This update covers 12 films that contain nitrogen, with the minimum direct gap and electron affinity of each calculated with TPSS in VASP. The crystal structures were relaxed beforehand with PBEsol.

```
crystal,crystal structure,film,minimum direct gap (eV),electron affinity (eV)
TiSiN2O(010),Cc,8.7 Å,1.8,3.25
AlBN2(010),Pmc2_1,15.0 Å,2.2,3.04
ScAlGaN3(110),I4mm,8.6 Å,1.7,2.37
Ga2InN3(100),Cmc2_1,14.9 Å,1.2,4.81
AlN(10-10),wurtzite,13.5 Å,3.0,2.76
BN(11-20),wurtzite,12.7 Å,4.4,2.50
LuN(001),rock salt,11.7 Å,0.2,3.04
Mg2SiSnN4(100),I-4,11.8 Å,0.3,4.97
Si3N4(0001),P6_3/m,7.3 Å,2.1,3.71
Sc2AlN3(100),Cmc2_1,16.0 Å,1.0,1.56
YN(110),rock salt,6.9 Å,1.1,1.66
ScInN2(11-20),P3m1,7.1 Å,1.6,3.09
```

Across these crystals, the electron affinity does not follow the minimum direct gap in any obvious direction. None of the other crystals reaches the minimum direct gap of BN(11-20), which is 4.4 eV, and none goes below that of LuN(001), which is 0.2 eV.